## Results for crystals of the NiAs type: maximum atomic spin moment, density of states near the Fermi level and Fermi velocity

I have now computed maximum atomic spin moment, density of states near the Fermi level and Fermi velocity for 11 crystals of the NiAs type with PBEsol, running Quantum ESPRESSO, and the results are collected in the following table. The mean atomic mass column is taken from the formulas and not from any of the runs.

| crystal | max. spin moment of an atom (μB) | DOS within 0.2 eV of the Fermi level (states/eV per atom) | mean Fermi velocity (×10⁵ m/s) | mean atomic mass (u) |
|---|---|---|---|---|
| MnSi | 0.29 | 0.9 | 2.959 | 42 |
| FeSb | 1.31 | 0.9 | 3.166 | 89 |
| MnN | 1.55 | 0.9 | 2.195 | 34 |
| CoAg | 1.81 | 1.1 | 3.087 | 83 |
| CoRh | 1.94 | 1.3 | 3.111 | 81 |
| CoPd | 2.01 | 1.0 | 3.365 | 83 |
| CrS | 2.11 | 0.8 | 3.192 | 42 |
| MnAs | 2.50 | 0.7 | 3.393 | 65 |
| FePd | 2.93 | 0.9 | 3.513 | 81 |
| CrSe | 2.98 | 0.7 | 3.402 | 65 |
| MnBi | 3.49 | 0.5 | 5.751 | 132 |

Broadly, a crystal with a higher Fermi velocity also has a larger maximum atomic spin moment in these results. The trend does not hold for FeSb and CoAg. Although the Fermi velocity of FeSb is higher (3.166 ×10⁵ m/s compared with 3.087 ×10⁵ m/s), its maximum atomic spin moment of 1.31 μB is smaller than the 1.81 μB of CoAg. I find the largest maximum atomic spin moment for MnBi, at 3.49 μB, and the smallest maximum atomic spin moment for MnSi, at 0.29 μB.